## Band gap, formation energy and mean nearest-neighbour distance of crystals of space group R3 that contain sulfur

We calculate the band gap, formation energy and mean nearest-neighbour distance of 16 crystals of space group R3 that contain sulfur with r2SCAN in VASP, and the following table reports the results.

\begin{tabular}{lrrr}
\hline
crystal & band gap (eV) & formation energy (eV/atom) & mean nearest-neighbour distance (Å) \\
\hline
SnBiPS6 & 0.93 & -0.1902 & 2.36 \\
Mg3Al2S6 & 3.65 & -1.4635 & 2.29 \\
Ni4P3S5 & 0.00 & -0.3982 & 2.17 \\
Ag3SI & 0.96 & -0.2168 & 2.64 \\
Sc2GaInS6 & 2.03 & -1.4013 & 2.49 \\
Co4Se3S5 & 0.00 & -0.3200 & 2.30 \\
Cd3SeS2 & 1.37 & -0.7781 & 2.56 \\
Zn5CdSe4S2 & 1.76 & -0.8452 & 2.40 \\
InSnPS6 & 1.00 & -0.2976 & 2.32 \\
Pd4Se5S3 & 0.00 & -0.2695 & 2.35 \\
SnSbPS6 & 0.48 & -0.1362 & 2.34 \\
Mg3SeS2 & 3.80 & -1.5934 & 2.47 \\
Cd3Se2S & 1.19 & -0.7631 & 2.59 \\
AlIn3S6 & 1.51 & -0.8487 & 2.47 \\
AlGa2InS6 & 1.49 & -0.7943 & 2.40 \\
Ag3SBr & 0.97 & -0.2832 & 2.58 \\
\hline
\end{tabular}

A higher formation energy tends to go with a smaller band gap in this table. Compare Ag3SI with Ni4P3S5. The formation energy of Ag3SI is higher (−0.2168 eV/atom against −0.3982 eV/atom), while its band gap is larger (0.96 eV against 0.00 eV).